Calculations with r2SCAN in the unnamed plane-wave code gave the estimated Vickers hardness, Debye temperature and volume per atom shown here for 14 crystals of space group Pm that contain phosphorus.

```
crystal        estimated Vickers hardness (GPa)  elastic Debye temperature (K)  volume per atom (Å³)
In4As3P                                       4                         258.71                 27.77
In2AsP                                        5                         273.49                 27.09
GaIn3As2P2                                    5                         292.91                 25.58
Al3In3SbAs2P3                                 6                         328.24                 25.10
Ga4Sb2AsP                                     6                         318.16                 24.94
Al2In2As3P                                    6                         327.90                 24.81
GaIn3P4                                       6                         328.57                 24.31
GaInAsP                                       6                         321.85                 24.14
Al4SbAsP2                                     7                         423.89                 23.19
Ga4SbAsP2                                     7                         360.88                 22.92
Ga3InAs2P2                                    7                         353.63                 22.81
Al4As3P                                       7                         430.43                 22.28
Al2GaInP4                                     7                         434.20                 21.69
Al3GaP4                                       8                         520.74                 20.50
```

The volume per atom is largest for In4As3P (27.77 Å³) and smallest for Al3GaP4 (20.50 Å³). The table shows a tendency for the volume per atom to be smaller in crystals whose estimated Vickers hardness is higher. For the 11 entries that contain arsenic, the mean volume per atom is 24.60 Å³, compared with 22.17 Å³ for all other entries.